### Results for crystals of space group Pm: mean nearest-neighbour distance and density of states near the Fermi level

The table below lists the mean nearest-neighbour distance and density of states near the Fermi level of 18 crystals of space group Pm, calculated with r2SCAN in VASP 6.6.1. The mean atomic mass is obtained from the formula of each compound and is therefore not an outcome of the calculations.

| crystal | mean atomic mass (u) | mean nearest-neighbour distance (Å) | DOS within 0.2 eV of the Fermi level (states/eV per atom) |
|---|---|---|---|
| LaTi3Si4 | 49 | 2.54 | 0.54 |
| Co3PtSi2Sn2 | 83 | 2.33 | 0.54 |
| Ti4AlSi3 | 38 | 2.50 | 0.50 |
| Ti3IrSi4 | 56 | 2.48 | 0.49 |
| Zr2HfMoSi4 | 71 | 2.55 | 0.47 |
| Hf3Pt4Si | 168 | 2.57 | 0.46 |
| In3Ag3Bi2 | 136 | 2.91 | 0.37 |
| Pt4SiPb3 | 179 | 2.57 | 0.37 |
| Al2NiCu4Ag | 59 | 2.54 | 0.34 |
| Ni4SiSn3 | 77 | 2.42 | 0.30 |
| NiPt3Si2Ge2 | 106 | 2.40 | 0.29 |
| Ge5Pb3 | 123 | 2.63 | 0.27 |
| PdPt3SiGe3 | 117 | 2.46 | 0.26 |
| ZrHf3Si2Ge2 | 104 | 2.61 | 0.25 |
| CoNi2PdSi4 | 49 | 2.29 | 0.25 |
| ZrHf3Si4 | 92 | 2.58 | 0.22 |
| Sb2As2Te3Se3 | 101 | 2.68 | 0.12 |
| GaIn3AsN3 | 66 | 2.15 | 0.10 |

The mean atomic mass and the density of states near the Fermi level do not appear to be related in any systematic way for these crystals. Separating out the 3 crystals that contain titanium gives a mean density of states near the Fermi level of 0.51 states/eV per atom for this subset and 0.31 states/eV per atom for the others.